The table below collects the formation energy and maximum zone-centre phonon frequency without LO shift of 15 crystals of two elements, all of which were calculated at the PBEsol level with the unnamed code.

| crystal | formation energy (eV/atom) | max. phonon at Γ, no LO shift (cm⁻¹) |
|---|---|---|
| HfO2 (Pbcn) | -3.525 | 773.16 |
| GaCl2 (Pnna) | -1.045 | 373.86 |
| ZnS (P3m1) | -0.830 | 338.98 |
| ThNi2 (cubic Laves) | -0.373 | 252.14 |
| SnS2 (Pbcn) | -0.283 | 337.11 |
| Pt2B (Pnnm) | -0.254 | 603.57 |
| YIr5 (P6/mmm) | -0.217 | 222.26 |
| MoC (P6_3/mmc) | -0.124 | 712.97 |
| ZrAg5 (P4/mmm) | -0.025 | 184.00 |
| OsSb2 (Pnnm) | -0.017 | 232.75 |
| Fe7Ru (P-6m2) | 0.002 | 328.31 |
| AgSn3 (P-6m2) | 0.020 | 128.74 |
| Nb7V (I4/mmm) | 0.024 | 228.98 |
| In2Ni (CdI2 type) | 0.066 | 210.68 |
| NiMo (R-3m) | 0.196 | 240.39 |

The data suggest that the maximum zone-centre phonon frequency without LO shift is generally lower in crystals whose formation energy is higher. A counterexample is provided by NiMo, whose formation energy is higher than that of ZrAg5 (0.196 eV/atom against -0.025 eV/atom) while its maximum zone-centre phonon frequency without LO shift is higher (240.39 cm⁻¹ against 184.00 cm⁻¹). The formation energy spans the range from -3.525 eV/atom for HfO2 to 0.196 eV/atom for NiMo.